### Calculated values of lattice parameters c across crystals of space group Cm that contain oxygen

Below we give the lattice parameters c for 10 crystals of space group Cm that contain oxygen, as calculated with PBEsol in ABINIT 10.8.3. Unlike the other columns, the mean atomic mass is not a calculated result. It follows from the formula alone.

\begin{tabular}{lrr}
\hline
crystal & mean atomic mass (u) & c (Å) \\
\hline
Y2VGaO7 & 37.3 & 5.051 \\
KPTeH2O3 & 31.0 & 6.449 \\
Y2VInO7 & 41.4 & 5.297 \\
BaSrTi2O6 & 41.7 & 7.872 \\
KPH2SO3 & 19.0 & 5.928 \\
ScAlGaInO6 & 35.2 & 5.918 \\
Li3AlGa2O6 & 23.6 & 5.461 \\
Al2GaInO6 & 33.5 & 5.851 \\
HfAl2MoO8 & 38.0 & 6.444 \\
MgZnO2 & 30.4 & 7.609 \\
\hline
\end{tabular}

With 7.872 Å, BaSrTi2O6 reaches the largest lattice parameter c of the set. Y2VGaO7 marks the other end with 5.051 Å. Across the table, the lattice parameter c gives no clear indication of the mean atomic mass. Although the lattice parameter c of KPH2SO3 (5.928 Å) is close to that of Al2GaInO6 (5.851 Å), their mean atomic mass differs clearly, at 19.0 u and 33.5 u. The 4 crystals that contain gallium have a mean lattice parameter c of 5.570 Å, and the remaining ones a mean lattice parameter c of 6.600 Å.